Calculated work function and surface energy for films with (001) faces

Each of the 20 films with (001) faces in the table was calculated with PBEsol in Quantum ESPRESSO, and the columns give the work function and surface energy that came out.

| crystal | crystal structure | film | work function (eV) | surface energy (J/m²) |
|---|---|---|---|---|
| Sc2AlN3(001) | Immm | 4.6 Å | 3.255 | 3.181 |
| TiSi2(001) | Fddd | 4.2 Å | 4.071 | 2.074 |
| Pd(001) | fcc | 3.9 Å | 5.237 | 1.958 |
| Al2Co(001) | I4/mmm | 8.3 Å | 3.385 | 1.834 |
| InP(001) | rock salt | 8.2 Å | 4.854 | 0.524 |
| HfN(001) | rock salt | 13.5 Å | 2.376 | 1.706 |
| CoSi(001) | P2_13 | 13.2 Å | 4.633 | 2.260 |
| PdP2(001) | C2/c | 7.5 Å | 4.973 | 1.649 |
| SbO2(001) | C2/c | 11.8 Å | 5.344 | 1.232 |
| CoF2(001) | rutile | 4.8 Å | 4.735 | 0.819 |
| ScC(001) | rock salt | 9.3 Å | 4.124 | 1.497 |
| Pt(001) | fcc | 17.6 Å | 5.807 | 2.312 |
| SrIn2Pt(001) | Cmcm | 11.8 Å | 3.945 | 1.012 |
| CoB(001) | Pnma | 7.8 Å | 5.202 | 3.599 |
| CaSi(001) | Cmcm | 9.7 Å | 3.446 | 0.911 |
| TiAl2(001) | I4_1/amd | 6.0 Å | 4.328 | 1.770 |
| CoNiSi4(001) | C2/m | 12.9 Å | 5.055 | 2.030 |
| NiSi(001) | Pmmn | 18.7 Å | 4.614 | 2.139 |
| GaRu2Bi(001) | P2_1 | 5.1 Å | 4.077 | 0.744 |
| NiRuSiGe(001) | P2_1 | 9.3 Å | 4.537 | 2.026 |

The surface energy does not follow the work function in any clear way across these crystals. For Pd(001) the work function is 5.237 eV, for CoB(001) it is 5.202 eV, almost the same. Their surface energy, on the other hand, is 1.958 J/m² and 3.599 J/m².